### Crystals of space group P3m1 that contain nitrogen: elastic constant C33 and elastic constant C11

All of the numbers in the following table come from calculations with MACE-MPA-0, run in MACE 0.3.16. They give the elastic constant C33 and elastic constant C11 of 20 crystals of space group P3m1 that contain nitrogen.

```
crystal     C33 (GPa)  C11 (GPa)
HfTaNb4N6      743.65      625.5
CrWMo2N4       798.83      621.1
VWCN           630.25      543.5
Ti2TaCN2       623.87      495.8
HfV5CN5        497.88      405.1
HfTiCrN3       415.07      396.8
HfWN           389.52      329.6
Al2Ga3InN6     355.09      313.7
ZrNbN          283.05      307.5
TiWN           400.90      300.9
ZrWN           325.77      300.8
AlGa4InN6      333.42      293.9
ZnSiN2         401.53      289.2
NbRuN2         160.94      248.5
YAl2InN4       216.35      212.7
GaBAsN         200.17      164.1
Al3InAs2N2     165.50      120.9
AlInSbN        122.29       75.4
InBN2          472.69       74.5
GaInSbN        113.61       73.9
```

As a rule of thumb for this table, a higher elastic constant C33 mostly comes with a higher elastic constant C11, even if not every pair of crystals follows it. An exception can be found in InBN2 and ZrNbN. With 472.69 GPa, InBN2 has a higher elastic constant C33 than ZrNbN with 283.05 GPa, yet its elastic constant C11 (74.5 GPa) is lower than the elastic constant C11 of ZrNbN (307.5 GPa). If we follow one element down its group, as in TiWN 400.90 GPa, ZrWN 325.77 GPa, HfWN 389.52 GPa, the elastic constant C33 goes up at some steps and down at others.